Calculated values of shear modulus, formation energy and volume per atom for 19 crystals of three elements follow. All runs used MACE-MPA-0 in MACE.

```
crystal,structure,shear modulus (GPa),formation energy (eV/atom),volume per atom (Å³)
ZnCS3,R-3c,17.45,0.018,17.68
Ta3Si5Ge,C2,151.39,-0.429,14.71
GaIn3As4,P-43m,22.82,-0.260,28.23
FeCoB,Cm,142.13,-0.290,8.83
ScInN2,Pmm2,105.06,-0.821,12.21
Ac2ZnSn,Heusler,12.04,-0.451,32.57
TiNbSi4,F222,122.04,-0.563,14.50
Al2Ga3Co5,R-3m,92.56,-0.419,11.80
AgTeSe2,I4/mmm,22.87,-0.017,23.99
Ni4Te3Se,P-3m1,26.25,-0.205,17.98
Al4As3P,Cm,37.10,-0.519,22.66
Ni3Si2Ge,Pmm2,63.24,-0.351,12.08
Li4I3Br,Pm-3m,12.89,-1.391,26.15
Al2CO,I-42d,84.27,-1.323,11.48
Zn3CdO4,P-43m,32.87,-1.441,13.45
Cs4TlCl5,I4,5.54,-1.877,42.32
Cs2TeI6,Fm-3m,3.52,-1.004,49.58
In4Sb3P,P-43m,17.89,-0.128,33.54
TiV2C2,R-3m,128.30,-0.651,10.66
```

The highest shear modulus belongs to Ta3Si5Ge, the lowest to Cs2TeI6. As a rule, a larger volume per atom goes with a lower shear modulus in this table. One exception: Ta3Si5Ge has a larger volume per atom than Al2CO (14.71 Å³ against 11.48 Å³), while its shear modulus is higher (151.39 GPa against 84.27 GPa). Likewise, TiNbSi4 has a larger volume per atom than Ni3Si2Ge (14.50 Å³ against 12.08 Å³), while its shear modulus is higher: 122.04 GPa against 63.24 GPa. The shear modulus averages 112.22 GPa over the 3 crystals that contain silicon and 47.72 GPa over all others.